We ran PBEsol calculations in the unnamed code for 8 point defects in crystals that contain gold, and the table gives their maximum shift of a host atom, gap between filled and empty levels and outward shift of the neighbours.

| crystal | crystal structure | defect | max. shift of a host atom (Å) | gap between filled and empty levels (eV) | mean outward shift of neighbours (Å) |
|---|---|---|---|---|---|
| Cs4Au6S5 | P31m | S vacancy (3-fold site), cell of 29 atoms | 0.5 | 2.0 | -0.3 |
| SrCaAu4O8 | I-4 | O vacancy (site 1 of 2), cell of 27 atoms | 0.3 | 1.2 | -0.2 |
| RbAuIBr2 | P-1 | Au-on-I antisite, cell of 30 atoms | 0.9 | 0.5 | -0.3 |
| AgAuO | Cmme | Ag-on-Au antisite, cell of 24 atoms | 0.0 | 0.4 | 0.0 |
| Ca2AuN | P2_1/m | Ca vacancy (4-fold site), cell of 31 atoms | 0.3 | 0.0 | 0.2 |
| Zr2AuIrSn2 | R3m | Au vacancy, cell of 23 atoms | 0.2 | 0.0 | -0.1 |
| AuSnAs | C2 | As-on-Au antisite, cell of 36 atoms | 0.1 | 0.0 | 0.0 |
| Sr2Au2AsP | P-6m2 | P-on-As antisite, cell of 24 atoms | 0.1 | 0.0 | -0.1 |

The Au-on-I antisite in RbAuIBr2 tops the table in maximum shift of a host atom with 0.9 Å, while the Ag-on-Au antisite in AgAuO comes last with 0.0 Å. Crystals with a larger maximum shift of a host atom mostly have a smaller outward shift of the neighbours. Compare the Ca vacancy in Ca2AuN with the P-on-As antisite in Sr2Au2AsP. With 0.3 Å, the Ca vacancy in Ca2AuN has a larger maximum shift of a host atom than the P-on-As antisite in Sr2Au2AsP (0.1 Å), and still its outward shift of the neighbours of 0.2 Å is larger than that of the P-on-As antisite in Sr2Au2AsP, which is -0.1 Å.